**Table of effective electron mass, volume per atom, band gap and density for crystals of space group P2_1/m**

I calculated effective electron mass, volume per atom, band gap and density for 6 crystals of space group P2_1/m with PBEsol, using GPAW. The results are collected in the table below.

| crystal | electron mass (mₑ) | volume per atom (Å³) | band gap (eV) | density (g/cm³) |
|---|---|---|---|---|
| Ba2IBrF2 | 0.5 | 26.44 | 4.0 | 5.438 |
| PbSO3 | 0.7 | 14.46 | 3.2 | 6.596 |
| RbHO | 0.4 | 16.43 | 3.2 | 3.452 |
| Na3MnAsCO7 | 0.5 | 12.56 | 1.0 | 3.282 |
| AgBi2S3Br | 0.3 | 23.29 | 0.6 | 7.149 |
| GeSn2N4 | 0.1 | 15.15 | 0.6 | 5.732 |

The effective electron mass and the band gap tend to rise together: a larger effective electron mass usually comes with a larger band gap. PbSO3 and Ba2IBrF2 are an exception. PbSO3 has the larger effective electron mass (0.7 mₑ against 0.5 mₑ). Yet its band gap is smaller, at 3.2 eV against 4.0 eV.

Band gaps calculated with PBEsol are usually smaller than measured ones.